### Calculated density and transverse speed of sound of crystals of space group I-4m2

We start from a table of 15 crystals of space group I-4m2. For each one it gives the density and transverse speed of sound, as calculated with PBEsol in VASP 6.6.1.

| crystal | density (g/cm³) | transverse speed of sound (km/s) |
|---|---|---|
| KLiMnS2 | 2.638 | 2.4 |
| Ga5SbAs2P2 | 4.997 | 2.9 |
| AlIn4As5 | 5.279 | 2.3 |
| Si5C | 2.579 | 5.2 |
| ZnCd2Te2Se | 5.749 | 1.7 |
| LaNbSiGeO8 | 5.190 | 3.2 |
| SrLiGaP2 | 3.907 | 2.7 |
| Be4CdTe5 | 5.384 | 2.4 |
| Hg5Se2S3 | 7.766 | 1.4 |
| HfPdRuSi2 | 9.724 | 3.0 |
| InB2P3 | 4.147 | 4.2 |
| Cd2HgTe2Se | 6.510 | 1.5 |
| Al3PN2 | 2.941 | 4.9 |
| Ga2AgAsSe2 | 5.573 | 2.1 |
| Al8Sb4AsP3 | 3.628 | 3.1 |

In this set, no crystal has a transverse speed of sound above that of Si5C (5.2 km/s), and none has one below that of Hg5Se2S3 (1.4 km/s). Crystals with a higher density mostly have a lower transverse speed of sound.

A case that runs against it is LaNbSiGeO8, whose density of 5.190 g/cm³ exceeds the 2.638 g/cm³ of KLiMnS2, while its transverse speed of sound of 3.2 km/s is higher than the value for KLiMnS2, 2.4 km/s. The 4 crystals that contain selenium have a mean transverse speed of sound of 1.7 km/s. The others have a mean of 3.3 km/s.